Effective electron mass and band gap of crystals of three elements: calculated values

The table below gives the effective electron mass and band gap of 11 crystals of three elements, calculated with mBJ in VASP 6.6.1. The structures were not relaxed in these calculations but had been relaxed with r2SCAN+rVV10 before. The mean atomic mass is simply derived from the formula and is not a calculated result.

| crystal | structure | electron mass (mₑ) | band gap (eV) | mean atomic mass (u) |
|---|---|---|---|---|
| CdPbSe2 | Cm | 0.39 | 0.741 | 119.39 |
| B2PN | P-6m2 | 0.17 | 0.749 | 16.65 |
| GeSnO2 | P4mm | 0.29 | 0.815 | 55.83 |
| HgPbSe2 | Cm | 0.48 | 1.125 | 141.43 |
| ZnPbSe2 | Cm | 0.21 | 1.165 | 107.63 |
| MgPbSe2 | Cm | 0.18 | 1.175 | 97.36 |
| Sn5PbO8 | P-1 | 1.05 | 1.462 | 66.34 |
| SnPb2O4 | P1 | 0.91 | 2.430 | 85.30 |
| ZnSnO2 | P4mm | 0.57 | 2.476 | 54.02 |
| SnPb5O8 | P-1 | 1.04 | 3.014 | 91.62 |
| NiSb2F12 | P-1 | 1.18 | 5.246 | 35.35 |

There is a general tendency for the band gap to be larger where the effective electron mass is larger. An exception can be seen in CdPbSe2, whose effective electron mass (0.39 mₑ) is larger than that of MgPbSe2 (0.18 mₑ), while its band gap (0.741 eV) is smaller than that of MgPbSe2 (1.175 eV). In the series ZnPbSe2 0.21 mₑ, CdPbSe2 0.39 mₑ, HgPbSe2 0.48 mₑ, where only one element changes down a group of the periodic table, the effective electron mass rises at each step.